Table of Debye temperature, elastic constant C44 and heat capacity at 300 K for crystals of space group Pm-3n

Ran 12 crystals of space group Pm-3n in Quantum ESPRESSO with PBEsol. The table lists the resulting Debye temperature, elastic constant C44 and heat capacity at 300 K.

```
crystal  elastic Debye temperature (K)  C44 (GPa)  isobaric heat capacity at 300 K (J/(K·mol of atoms))
AlMo3                            520.0        112                                                  22.8
GaMo3                            482.8        111                                                  23.5
Mo3Ge                            484.8        114                                                  23.6
Nb3Sb                            393.9         77                                                  24.1
Nb3Os                            374.6         70                                                  24.2
Nb3Ir                            395.6         83                                                  24.3
Al3Pt                            340.3         64                                                  24.4
Ta3Sb                            310.9         71                                                  24.5
Zr3Hg                            318.0         54                                                  24.8
Zr3Au                            303.5         47                                                  25.1
Ta3Au                            267.2         46                                                  25.4
Hf3Ge                            242.2         33                                                  25.4
```

Crystals with a higher heat capacity at 300 K mostly have a lower Debye temperature. Not without exceptions. Mo3Ge is an exception with respect to GaMo3. Its heat capacity at 300 K is higher (23.6 J/(K·mol of atoms) against 23.5 J/(K·mol of atoms)), but its Debye temperature is higher (484.8 K against 482.8 K). Split the table. The 3 crystals that contain molybdenum have a mean heat capacity at 300 K of 23.3 J/(K·mol of atoms). The remaining ones have 24.7 J/(K·mol of atoms).